### Table of volume per atom and band gap for crystals that contain fluorine

The table lists volume per atom and band gap for 9 crystals that contain fluorine, calculated with PBEsol in Quantum ESPRESSO. Mean atomic mass needs no calculation. The formula fixes it.

| crystal | structure | mean atomic mass (u) | volume per atom (Å³) | band gap (eV) |
|---|---|---|---|---|
| BeF2 | rutile | 15.7 | 7.5 | 9.03 |
| Li4ClF3 | Pm-3m | 15.0 | 10.5 | 7.40 |
| BaCa2F6 | P-3m1 | 36.8 | 15.3 | 6.69 |
| NaMgF3 | cubic perovskite | 20.9 | 11.9 | 6.01 |
| RbSbF6 | R-3 | 40.2 | 16.8 | 5.01 |
| Na2LiInF6 | Fm-3m | 28.2 | 13.0 | 5.00 |
| LiMg5O3F5 | R3m | 19.4 | 11.1 | 3.97 |
| LiPF4 | P-43m | 19.0 | 13.6 | 3.28 |
| Hg2AsF | R3m | 123.8 | 24.3 | 0.00 |

The volume per atom and the mean atomic mass tend to increase together across the table. Counterexample: LiPF4, volume per atom 13.6 Å³, mean atomic mass 19.0 u, against NaMgF3, volume per atom 11.9 Å³, mean atomic mass 20.9 u. The volume per atom is larger for LiPF4, the mean atomic mass lower. The volume per atom ranges from 7.5 Å³ for BeF2 to 24.3 Å³ for Hg2AsF.